## Survey of density of states near the Fermi level and substitution energy across point defects in crystals that contain sulfur

The following 12 point defects in crystals that contain sulfur were calculated with PBE. The program was CP2K 2026.2. The table shows their density of states near the Fermi level and substitution energy.

```
crystal	crystal structure	defect	DOS within 0.4 eV of the Fermi level (states/eV per atom)	substitution energy (eV)
AgOsS3	R3c	Ru-doped, cell of 30 atoms	0.7	-0.5
Rb2Sc2Bi2S	I4/mmm	Sb-doped, cell of 35 atoms	0.3	-0.3
Hf3As2S3	P-62m	P-doped, cell of 24 atoms	0.2	-0.1
NbSnS2	P6_3/mmc	Ga-doped, cell of 32 atoms	0.4	0.1
Ga3SbS4	I4/mmm	As-doped, cell of 32 atoms	0.4	0.1
In2Ni3S2	R-3m	Cd-doped, cell of 28 atoms	0.5	0.1
ZnCu5Te2S4	P3m1	Sb-doped, cell of 36 atoms	0.4	0.3
ReMoTe2S2	Imm2	As-doped, cell of 24 atoms	0.4	0.5
Hf2CS	R-3m	P-doped, cell of 28 atoms	0.2	0.5
Co9S8	Fm-3m	P-doped, cell of 34 atoms	0.5	0.5
TaSn2Se3S3	–	As-doped, sheet, cell of 27 atoms	0.2	1.6
Hf2S	P6_3/mmc	Br-doped, cell of 24 atoms	0.5	2.7
```

Here the substitution energy does not follow the density of states near the Fermi level in any clear way. The mean substitution energy is 1.0 eV among the 3 crystals that contain hafnium. It is 0.3 eV among all other entries. We treat neutral defects only. The energies assume that atoms are exchanged with the pure elements.